# Crystals of space group Pm: density and mean nearest-neighbour distance

This table holds density and mean nearest-neighbour distance of 12 crystals of space group Pm. None of it is measured. I calculated everything with PET-OMat-S in UPET. Unlike the other columns, the mean atomic mass needs no calculation. The formula gives it. Not all of these crystals are known to be makeable. Some are only hypothetical, and calculations like these do not settle the question.

| crystal | density (g/cm³) | mean atomic mass (u) | mean nearest-neighbour distance (Å) |
|---|---|---|---|
| Co2Pd2SiGe | 9.1 | 71.9 | 2.36 |
| La3LuO6 | 7.1 | 68.8 | 2.29 |
| LuSbPNF2 | 5.7 | 63.3 | 2.15 |
| CsRbCdSnI6 | 4.4 | 121.1 | 3.19 |
| Ti3MoSi3Ge | 5.5 | 49.6 | 2.50 |
| In4AsPN2 | 5.7 | 74.1 | 2.31 |
| GaIn3Sb3N | 5.7 | 99.2 | 2.45 |
| ZrTi2PdSi4 | 5.4 | 50.7 | 2.51 |
| AlB3N4 | 3.1 | 14.4 | 1.54 |
| Ga3In3SbAs5 | 5.2 | 87.5 | 2.57 |
| CoCuAg4Sn2 | 9.3 | 98.9 | 2.70 |
| Ge4BiSb3Te10 | 6.0 | 118.9 | 2.85 |

Crystals with a larger mean nearest-neighbour distance mostly have a higher mean atomic mass too. Compare ZrTi2PdSi4 and In4AsPN2. The mean nearest-neighbour distance of ZrTi2PdSi4 is larger (2.51 Å against 2.31 Å), but its mean atomic mass, 50.7 u, is lower than that of In4AsPN2, 74.1 u. The mean nearest-neighbour distance is largest for CsRbCdSnI6, with 3.19 Å, and smallest for AlB3N4, with 1.54 Å.